# Calculated effective hole mass and band gap of crystals that contain sulfur

Calculations with optB86b-vdW in VASP 6.6.1 have now been completed for 10 crystals that contain sulfur, and the table presents the resulting effective hole mass and band gap. Prior to these calculations, the crystal structures had been relaxed with r2SCAN+D3(BJ).

\begin{tabular}{lrrr}
\hline
crystal & structure & hole mass (mₑ) & band gap (eV) \\
\hline
GaIn3TeSeS2 & P3m1 & 0.23 & 0.572 \\
InSbS & C2/m & 0.56 & 0.803 \\
Sn4TeSe4S3 & P3m1 & 0.63 & 0.531 \\
WMo3S8 & Pmm2 & 0.75 & 0.877 \\
HfS2 & P6\_3mc & 0.79 & 1.111 \\
WMoSe2S2 & Pm & 0.85 & 0.855 \\
ZrS2 & P6\_3mc & 0.86 & 0.965 \\
GaIn3Te2S2 & P3m1 & 1.38 & 0.463 \\
SnS2 & P6\_3mc & 1.42 & 1.234 \\
WMo3Te2S6 & Imm2 & 2.86 & 0.361 \\
\hline
\end{tabular}

At the upper end of the range, WMo3Te2S6 reaches an effective hole mass of 2.86 mₑ. At the lower end stands GaIn3TeSeS2, with 0.23 mₑ. No clear relation between band gap and effective hole mass is apparent in this table. A distinction can be drawn between the 3 crystals that contain selenium, with a mean effective hole mass of 0.57 mₑ, and the rest, with 1.23 mₑ.